# Table of ionisation energy and band gap for films that contain aluminium

The following table summarises the ionisation energy and band gap of 18 films that contain aluminium, each calculated with r2SCAN as implemented in GPAW 26.7.0.

\begin{tabular}{lrrrr}
\hline
crystal & crystal structure & film & ionisation energy (eV) & band gap (eV) \\
\hline
TaAlO4(001) & P2/c & 9.8 Å & 7.06 & 3.5 \\
Al2Se3(010) & Cc & 13.4 Å & 6.31 & 2.4 \\
AlP(10-10) & wurtzite & 16.7 Å & 5.90 & 2.2 \\
Al4SbAs2P(11-20) & P3m1 & 4.1 Å & 5.81 & 2.2 \\
Al3AsPN(11-20) & P3m1 & 3.7 Å & 5.75 & 2.1 \\
MgAl2C2(10-11) & P-3m1 & 10.5 Å & 3.64 & 1.9 \\
Al2InP3(100) & Imm2 & 7.9 Å & 5.87 & 1.8 \\
AlInAs2(11-20) & P3m1 & 8.3 Å & 5.53 & 1.8 \\
GaAlAs2(11-20) & R3m & 8.0 Å & 5.47 & 1.4 \\
AlInSbP(11-20) & R3m & 10.7 Å & 5.25 & 1.1 \\
AlGaBAs3(11-20) & P3m1 & 7.7 Å & 5.35 & 1.1 \\
SrAl2GaAs(11-20) & P3m1 & 4.2 Å & 4.01 & 0.9 \\
Al2InSbAs2(100) & Imm2 & 10.5 Å & 5.13 & 0.9 \\
Al2InAs3(11-20) & P3m1 & 6.2 Å & 5.51 & 0.8 \\
AlB3P2N2(010) & Cm & 4.6 Å & 5.51 & 0.7 \\
AlSiP3(001) & Pnma & 12.1 Å & 5.33 & 0.7 \\
AlIn2Sb2As(010) & Imm2 & 6.6 Å & 4.97 & 0.5 \\
Al2GaSb2As(010) & Imm2 & 6.4 Å & 5.19 & 0.4 \\
\hline
\end{tabular}

Among the crystals in the table, TaAlO4(001) has the highest ionisation energy (7.06 eV) and MgAl2C2(10-11) has the lowest ionisation energy (3.64 eV). Looking down the table, one sees that the band gap mostly follows the ionisation energy: crystals with a higher ionisation energy usually have a larger band gap. AlB3P2N2(010) is an exception to this trend: its ionisation energy is higher than that of MgAl2C2(10-11) (5.51 eV against 3.64 eV), yet its band gap is smaller (0.7 eV against 1.9 eV).